All values in this table were calculated with AM05, using SIESTA 5.4.2. It covers the effective electron mass and band gap of 11 crystals of four elements.

```
crystal	electron mass (mₑ)	band gap (eV)
Ba2ZrTiO6 (Fm-3m)	0.6	2.30
ZrSiGe2O8 (P3m1)	0.5	2.82
BaSr2Zr3O9 (P4/mmm)	0.5	3.13
CsTl3Pb4Br12 (Pm)	0.5	2.66
RbLiTa2O6 (Fm-3m)	0.4	2.06
RbMg4As2P (P4/mmm)	0.4	1.31
Ag2GePbTe4 (Ama2)	0.3	0.45
ScAlBi2O6 (P-6m2)	0.3	1.21
LiInTeSe (I2_12_12_1)	0.2	1.52
Mg3ZnTe3Se (R3m)	0.2	1.95
AlGa4As2P3 (R3m)	0.1	1.25
```

The band gap ranged from 0.45 eV for Ag2GePbTe4 to 3.13 eV for BaSr2Zr3O9. A larger effective electron mass mostly went together with a larger band gap. The trend did not hold for Ba2ZrTiO6 compared with ZrSiGe2O8. Although Ba2ZrTiO6 had the larger effective electron mass (0.6 mₑ versus 0.5 mₑ), its band gap (2.30 eV) was smaller than that of ZrSiGe2O8 (2.82 eV). Comparing RbMg4As2P with Mg3ZnTe3Se gave one more exception. For RbMg4As2P, the effective electron mass was larger (0.4 mₑ as opposed to 0.2 mₑ), whereas the band gap was smaller (1.31 eV as opposed to 1.95 eV). The 3 crystals that contain zirconium had a mean band gap of 2.75 eV, the others one of 1.55 eV. It was not determined here whether each crystal could actually be produced. Some existed only as calculated structures.